## Calculated formation energy, elastic constant C13 and volume per atom of crystals that contain thallium

Below are 10 crystals that contain thallium with their formation energy, elastic constant C13 and volume per atom, as calculated in UPET 0.3.1 with PET-OMAD-S. The mean atomic mass column is taken from the formula rather than from the calculations.

| crystal | formation energy (eV/atom) | mean atomic mass (u) | C13 (GPa) | volume per atom (Å³) |
|---|---|---|---|---|
| AlTlHgTe4 (I-4) | −0.21 | 135 | 19.99 | 33.02 |
| AlTlSb2 (P-4m2) | 0.04 | 119 | 35.28 | 32.59 |
| Cs2ScTlCl6 (P4/mmm) | −1.78 | 73 | 3.39 | 32.22 |
| LaTlAsCl (R3m) | −1.22 | 113 | 9.84 | 31.01 |
| HfAlTlBi2 (P-4m2) | 0.14 | 166 | 26.11 | 30.96 |
| AlTl5Bi6 (I4/mmm) | 0.03 | 192 | 38.31 | 28.98 |
| Mg4TlSb (R-3m) | −0.19 | 71 | 25.39 | 25.67 |
| MgTlCl3 (P6_3/mmc) | −1.53 | 67 | 7.31 | 24.81 |
| InTlCu2Se4 (I-4) | −0.30 | 95 | 50.81 | 24.59 |
| HfAlTlP2 (P-4m2) | −0.23 | 94 | 19.63 | 24.32 |

Of all crystals in the table, InTlCu2Se4 has the highest elastic constant C13 (50.81 GPa) and Cs2ScTlCl6 the lowest elastic constant C13 (3.39 GPa). On the whole, the formation energy and the elastic constant C13 go up together: a higher formation energy tends to come with a higher elastic constant C13. HfAlTlBi2 and InTlCu2Se4 go the other way. Although the formation energy of HfAlTlBi2 (0.14 eV/atom) is higher than that of InTlCu2Se4 (−0.30 eV/atom), the elastic constant C13 of HfAlTlBi2 (26.11 GPa) is lower than that of InTlCu2Se4 (50.81 GPa). Crystals that contain chlorine (3 of them) have a mean elastic constant C13 of 6.85 GPa, compared with 30.79 GPa for the others.